For 9 crystals that contain chlorine, we calculated the mean nearest-neighbour distance and band gap with LDA, using VASP 6.6.1, and gathered the results in the table. Mean atomic masses need no calculations of this kind, since the formula fixes them.

```
crystal    structure  mean nearest-neighbour distance (Å)  band gap (eV)  mean atomic mass (u)
KCl        CsCl type                                3.153          5.102                    37
K5TeCl3        P-62m                                3.007          0.387                    48
Au2ICl          R-3m                                2.788          0.000                   139
K3ClO          Pm-3m                                2.710          0.869                    34
K2LiBiCl6     P4/mmm                                2.690          1.352                    51
CuSbPCl         P3m1                                2.508          0.428                    63
ReMoP2Cl2      P-6m2                                2.481          0.000                    69
ZnCdAsCl        P3m1                                2.477          0.000                    72
Li2LuCl5        I4/m                                2.349          4.666                    46
```

The band gap generally moves against the mean atomic mass. Crystals with a higher mean atomic mass mostly show a smaller band gap, even if not all of them do. Compare Li2LuCl5 with K3ClO. Li2LuCl5 has a higher mean atomic mass, 46 u against 34 u, and still its band gap, at 4.666 eV, is larger than that of K3ClO, at 0.869 eV.